Each of the 6 crystals of space group Cmmm that contain nitrogen in the table has its volume per atom, lattice parameter c, lattice parameter b and minimum direct gap listed, as calculated with HSE06 in VASP.

```
crystal,volume per atom (Å³),c (Å),b (Å),minimum direct gap (eV)
YAlIn2N4,11.889,3.26,9.03,1.5
Sc3InN4,11.666,3.21,9.10,1.9
ScAlIn2N4,11.246,3.18,8.93,2.2
Sc3GaN4,10.921,3.13,8.97,1.6
Sc3AlN4,10.640,3.11,8.83,1.3
AlGaIn2N4,11.045,3.11,9.11,1.8
```

There is a tendency for the lattice parameter c to be larger in crystals whose volume per atom is larger. AlGaIn2N4 and Sc3GaN4 go against this. The volume per atom is 11.045 Å³ for AlGaIn2N4 and 10.921 Å³ for Sc3GaN4, while the lattice parameter c is 3.11 Å for AlGaIn2N4 and 3.13 Å for Sc3GaN4, so AlGaIn2N4 has the smaller lattice parameter c despite its larger volume per atom. Replacing one element by its heavier group neighbours, as in Sc3AlN4 3.11 Å, Sc3GaN4 3.13 Å, Sc3InN4 3.21 Å, increases the lattice parameter c each time.